Volume per atom, maximum zone-centre phonon frequency without LO shift and Fermi velocity of crystals of two elements from calculation

The table below collects the calculated volume per atom, maximum zone-centre phonon frequency without LO shift and Fermi velocity of 9 crystals of two elements, obtained with vdW-DF-cx in SIESTA.

| crystal | volume per atom (Å³) | max. phonon at Γ, no LO shift (cm⁻¹) | mean Fermi velocity (×10⁵ m/s) |
|---|---|---|---|
| CoNi (P4/mmm) | 10.5 | 317.1 | 3.4 |
| TiSi2 (fluorite) | 17.6 | 302.4 | 3.5 |
| LaHg (CsCl type) | 28.2 | 96.2 | 3.7 |
| LaMg (CsCl type) | 30.0 | 209.8 | 3.9 |
| VGa (P4/mmm) | 13.8 | 283.7 | 4.0 |
| GaRu (CsCl type) | 13.7 | 226.4 | 4.7 |
| VC (rock salt) | 8.9 | 568.8 | 4.8 |
| MoP (WC type) | 14.4 | 411.4 | 6.2 |
| TlBi2 (P6/mmm) | 32.0 | 78.0 | 10.5 |

Of the crystals listed, TlBi2 has the largest volume per atom, 32.0 Å³, and VC the smallest, 8.9 Å³. A higher maximum zone-centre phonon frequency without LO shift is, for the most part, accompanied by a smaller volume per atom. Against this tendency, TiSi2 has a higher maximum zone-centre phonon frequency without LO shift than GaRu (302.4 cm⁻¹ against 226.4 cm⁻¹) but a larger volume per atom (17.6 Å³ against 13.7 Å³).